Below are 12 crystals of four elements. Their Young's modulus, Poisson's ratio and mean nearest-neighbour distance come from SevenNet-0+D3(BJ) calculations carried out in SevenNet 0.13.0.

```
crystal      structure  Young's modulus (GPa)  Poisson's ratio  mean nearest-neighbour distance (Å)
Sb4Te2Se3S          Cm                   29.4             0.37                               2.8648
MnZnCd2Te4          Cm                   24.8             0.40                               2.6974
Mn2Cd2Te3Se         Cm                   23.2             0.41                               2.6353
LaZnSbO         P4/nmm                   61.6             0.33                               2.5589
Y6ScInN8          R-3m                  212.0             0.28                               2.3884
YScInN3           Cmcm                  224.8             0.29                               2.2789
LaY3Zr4O14        R-3m                  204.4             0.29                               2.1536
Y2InCu3O6         C2/m                   51.3             0.43                               1.9348
HfSiSn2O8         C2/m                  254.6             0.30                               1.9124
In4Si3GeO14       R-3m                  225.8             0.33                               1.8887
Mg2SiGeO6           R3                  252.7             0.27                               1.8571
HfSiN2O             Cc                  122.8             0.34                               1.7246
```

Comparing any two crystals, the one with the higher Young's modulus usually has the lower Poisson's ratio. HfSiSn2O8 and Y6ScInN8 go against this tendency: HfSiSn2O8 has the higher Young's modulus (254.6 GPa against 212.0 GPa), yet its Poisson's ratio, 0.30, is higher than that of Y6ScInN8, 0.28.

Calculations of this kind do not show whether all of these crystals can be made. Some of them exist only on paper.